## Data set of maximum instantaneous d-shell moments for crystals of space group P6_3/mmc that contain nitrogen

The maximum instantaneous d-shell moments given here for 11 crystals of space group P6_3/mmc that contain nitrogen were obtained by calculation, using PBEsol+DMFT as implemented in w2dynamics 1.1.5 on the bands of Quantum ESPRESSO 7.5. The calculations use structures that had first been relaxed with r2SCAN. The DMFT results are for the paramagnetic state at 600 K. The mean atomic mass in the table is not a result of the calculations. It follows directly from the chemical formula.

| crystal | mean atomic mass (u) | max. instantaneous moment of a d shell (μB) |
|---|---|---|
| Ti3GaN2 | 40 | 1.529 |
| Ti2AlN | 34 | 1.553 |
| Ti2SiN | 34 | 1.560 |
| Ti2InN | 56 | 1.562 |
| YNbN2 | 52 | 1.580 |
| MoN2 | 41 | 1.666 |
| MgVN2 | 26 | 1.682 |
| Nb2AlN | 57 | 1.692 |
| MgCrN2 | 26 | 1.833 |
| V2AlN | 36 | 1.839 |
| Cr2AlN | 36 | 2.608 |

Cr2AlN has the largest maximum instantaneous d-shell moment in this set, 2.608 μB, while Ti3GaN2 has the smallest, 1.529 μB. Knowing the mean atomic mass of a crystal in this set does not tell you much about its maximum instantaneous d-shell moment. Averaged over the 4 crystals that contain aluminium, the maximum instantaneous d-shell moment is 1.923 μB. For the remaining crystals the mean is 1.630 μB.